### Calculated values of densities of states near the Fermi level for crystals of space group P3m1 that contain sulfur

For 8 crystals of space group P3m1 that contain sulfur, the densities of states near the Fermi level were calculated with PBE using CP2K 2026.2. The results are tabulated below. The calculations used structures relaxed beforehand with rVV10. The mean atomic mass in the table was not a calculated result but followed from the formula.

| crystal | DOS within 0.2 eV of the Fermi level (states/eV per atom) | mean atomic mass (u) |
|---|---|---|
| Re2TeS3 | 0.753 | 99.37 |
| ReMoTe3S | 0.721 | 116.17 |
| ReMoSe3S | 0.569 | 91.86 |
| ZrWTe3S | 0.434 | 114.99 |
| MoSnSe3S | 0.383 | 80.61 |
| Hf2TeS3 | 0.375 | 96.79 |
| Ti2VSe2S4 | 0.314 | 48.10 |
| Ti2MnSe2S4 | 0.193 | 48.54 |

The density of states near the Fermi level was highest for Re2TeS3, with 0.753 states/eV per atom, and lowest for Ti2MnSe2S4, with 0.193 states/eV per atom. The mean atomic mass mostly rose with the density of states near the Fermi level across the table. An exception appeared between Re2TeS3 and ReMoTe3S. The density of states near the Fermi level was 0.753 states/eV per atom for Re2TeS3 and 0.721 states/eV per atom for ReMoTe3S, but the mean atomic mass was 99.37 u and 116.17 u, so the mean atomic mass of Re2TeS3 was lower. For the 3 entries that contain rhenium, the mean density of states near the Fermi level came to 0.681 states/eV per atom. For the others it came to 0.340 states/eV per atom.

Some of the crystals here exist only on paper, and the calculations did not indicate which of them can be made.